**Calculated distance to the site's neighbours and change in volume per atom of point defects in crystals that contain selenium**

The table below lists the distance to the site's neighbours and change in volume per atom of 18 point defects in crystals that contain selenium. All values were calculated with rev-vdW-DF2 in Quantum ESPRESSO.

| crystal | crystal structure | defect | mean distance to neighbours (Å) | change in volume (%) |
|---|---|---|---|---|
| SiPbSe3 | R3m | 25% Ga | 2.3158 | -0.7 |
| CrWSe2S2 | P3m1 | As-doped, cell of 24 atoms | 2.4479 | -0.1 |
| TaWSe4 | P-6m2 | 25% As, +0.5% biaxial strain in the (0001) plane | 2.5317 | -5.3 |
| MoTeSe | P-6m2 | 12.5% As | 2.5611 | -1.4 |
| Mo4Te7Se | P3m1 | 4.76% Sb | 2.7379 | -1.2 |
| TiSn2Se3S3 | P3m1 | 12.5% Bi | 2.7647 | 1.1 |
| MoSeS | P-3m1 | Sb-doped, cell of 36 atoms | 2.7737 | 1.4 |
| Sb4Te5Se | R3m | 6.67% As | 2.7802 | -1.8 |
| WMoTeSe3 | P3m1 | 5.56% I | 2.7819 | 0.8 |
| AlCuSe2 | Amm2 | In-doped, cell of 36 atoms | 2.7919 | 1.5 |
| Hf2PtSn2Se10 | P3m1 | 10% Cl | 2.8539 | 0.3 |
| Ge3SnSe3S | Pm | 16.7% Sb | 2.8809 | 1.6 |
| HfTiTe2Se2 | Pm | Sb-doped, cell of 24 atoms | 2.8817 | -0.8 |
| GeSnSe2 | Pmn2_1 | 25% Bi | 2.8836 | -0.5 |
| GeSnSeS | Pmn2_1 | 25% Sb | 2.9416 | 5.2 |
| Mo4Te6SeS | Pm | In-doped, cell of 24 atoms | 2.9806 | 3.6 |
| ZrHf2TiSe8 | P-3m1 | 12.5% Bi | 3.1607 | 1.9 |
| GeSb2Se4 | R3m | 6.25% I | 3.2099 | 2.4 |

- The change in volume per atom is largest for GeSnSeS with 25% Sb (5.2 %) and smallest for TaWSe4 with 25% As (-5.3 %).
- Looking down the table, one sees that the change in volume per atom mostly follows the distance to the site's neighbours: crystals with a larger distance to the site's neighbours usually have a larger change in volume per atom.
- A comparison of Sb4Te5Se with 6.67% As with As-doped CrWSe2S2 runs against this tendency: Sb4Te5Se with 6.67% As has a larger distance to the site's neighbours (2.7802 Å against 2.4479 Å), and yet its change in volume per atom, -1.8 %, is smaller than the -0.1 % of As-doped CrWSe2S2.
- Averaged over the 6 crystals that contain sulfur, the change in volume per atom is 2.1 %. For the others, the mean is -0.4 %.